# Density of states near the Fermi level and maximum shift of a host atom for a set of point defects in crystals that contain nitrogen

Below are calculated values of the density of states near the Fermi level and maximum shift of a host atom for 9 point defects in crystals that contain nitrogen. The method is PBEsol, and the program is the unnamed code.

| crystal | crystal structure | defect | DOS within 0.4 eV of the Fermi level (states/eV per atom) | max. shift of a host atom (Å) |
|---|---|---|---|---|
| YInN2 | P4/mmm | Y interstitial, cell of 33 atoms | 0.143 | 2.797 |
| YSc4N5 | I4/mmm | Y vacancy, cell of 49 atoms | 0.215 | 0.127 |
| TaNb3N4 | Imm2 | Nb vacancy (site 1 of 2), cell of 31 atoms | 0.278 | 0.072 |
| ZrTi4N5 | C2/m | Ti vacancy (site 1 of 2), cell of 29 atoms | 0.310 | 0.128 |
| Ti2CN | Pmmn | C vacancy, cell of 31 atoms | 0.312 | 0.119 |
| Hf2Ti4C3N3 | Cm | C vacancy (site 3 of 3), cell of 23 atoms | 0.332 | 0.105 |
| HfTi4N5 | R-3m | Hf vacancy, cell of 39 atoms | 0.366 | 0.079 |
| NbMoN2 | P-6m2 | Mo-on-Nb antisite, cell of 48 atoms | 0.546 | 0.027 |
| Ti2N | I4_1/amd | N vacancy, cell of 29 atoms | 0.581 | 0.073 |

The table shows an inverse link. A higher density of states near the Fermi level mostly comes with a smaller maximum shift of a host atom. The tendency fails for the C vacancy in Hf2Ti4C3N3 and the Nb vacancy in TaNb3N4. Of the two, the C vacancy in Hf2Ti4C3N3 has the higher density of states near the Fermi level, with 0.332 states/eV per atom against 0.278 states/eV per atom. But the maximum shift of a host atom of the C vacancy in Hf2Ti4C3N3 is larger: 0.105 Å against 0.072 Å. The maximum shift of a host atom is largest for the Y interstitial in YInN2, with 2.797 Å. It is smallest for the Mo-on-Nb antisite in NbMoN2, with 0.027 Å.